Gathered in the table are 11 films with (100) faces that contain silicon, together with their mean nearest-neighbour distance and surface energy as calculated with the chgnet package using CHGNet 0.3.0.

```
crystal         crystal structure    film  mean nearest-neighbour distance (Å)  surface energy (J/m²)
W2MoSi6(100)                 C2/m  15.7 Å                               2.5761                    0.6
PrAg2Si2(100)              I4/mmm   4.2 Å                               2.5827                    0.7
SnSiO4(100)                Pmn2_1   8.9 Å                               1.8216                    0.7
LaMnSi(100)                P4/nmm   8.0 Å                               2.5369                    0.8
CeFeSi(100)                P4/nmm   6.0 Å                               2.4789                    0.9
NdRh2Si2(100)              I4/mmm   4.0 Å                               2.5269                    1.0
TiSi2(100)                   Fddd   9.5 Å                               2.4997                    1.1
LiSiNO(100)                Pca2_1  13.1 Å                               1.7155                    1.2
Al2Fe3Si3(100)                P-1   8.4 Å                               2.2908                    1.4
TiSi(100)                    Pnma   6.5 Å                               2.4351                    1.6
SiO2(100)                P4_12_12  10.1 Å                               1.5864                    1.9
```

At one end of the range of surface energies stands SiO2(100) with 1.9 J/m², at the other W2MoSi6(100) with 0.6 J/m². On the whole, the mean nearest-neighbour distance and the surface energy move in opposite directions: where the mean nearest-neighbour distance is larger, the surface energy is usually lower. One departure from the trend concerns TiSi2(100) and SnSiO4(100). Although the mean nearest-neighbour distance of TiSi2(100) is larger, at 2.4997 Å compared with 1.8216 Å, its surface energy is higher, 1.1 J/m² against 0.7 J/m².